# Defect formation energy, maximum shift of a host atom and outward shift of the neighbours, point defects in crystals that contain nitrogen

This table gives 9 point defects in crystals that contain nitrogen with their defect formation energy, maximum shift of a host atom and outward shift of the neighbours, calculated in UPET with PET-OMAD-S.

| crystal | crystal structure | defect | defect formation energy (eV) | max. shift of a host atom (Å) | mean outward shift of neighbours (Å) |
|---|---|---|---|---|---|
| Zr2Hf2N3 | R3m | N vacancy (site 3 of 3), cell of 27 atoms | 3.307 | 0.043 | 0.04 |
| WMoN2 | P3m1 | N vacancy (site 3 of 4), cell of 31 atoms | 1.329 | 0.066 | -0.05 |
| HfWCN | P3m1 | N vacancy, cell of 35 atoms | 3.661 | 0.017 | 0.01 |
| TaNbN | P3m1 | Nb-on-Ta antisite, cell of 27 atoms | 0.031 | 0.018 | 0.02 |
| Ti3CN2 | P-3m1 | C-on-N antisite, cell of 24 atoms | 1.909 | 0.017 | -0.01 |
| Zr2HfTiN4 | P4/mmm | Hf vacancy, cell of 31 atoms | 3.449 | 0.092 | 0.06 |
| Ti2CN | C2/m | Ti vacancy (next to 3 C and 3 N), cell of 31 atoms | 6.148 | 0.086 | 0.06 |
| Sc3AlN4 | C2/m | Sc vacancy (site 2 of 3), cell of 47 atoms | 9.025 | 0.144 | 0.11 |
| Al3P2N | C222 | N-on-P antisite (site 1 of 3), cell of 24 atoms | -0.571 | 0.316 | -0.30 |

- Of all entries, the Sc vacancy in Sc3AlN4 has the highest defect formation energy, 9.025 eV, and the N-on-P antisite in Al3P2N the lowest defect formation energy, -0.571 eV.
- Outward shift of the neighbours tends to be larger where defect formation energy is higher.
- One exception: the defect formation energy of the N vacancy in HfWCN is higher than that of the N vacancy in Zr2Hf2N3, 3.661 eV against 3.307 eV, yet its outward shift of the neighbours, 0.01 Å, is smaller than 0.04 Å.
- A further exception is the C-on-N antisite in Ti3CN2 versus the Nb-on-Ta antisite in TaNbN. Despite the higher defect formation energy of the C-on-N antisite in Ti3CN2, 1.909 eV against 0.031 eV, its outward shift of the neighbours is smaller, -0.01 Å against 0.02 Å.

Each defect is neutral, and its energy is for atoms exchanged with the pure elements.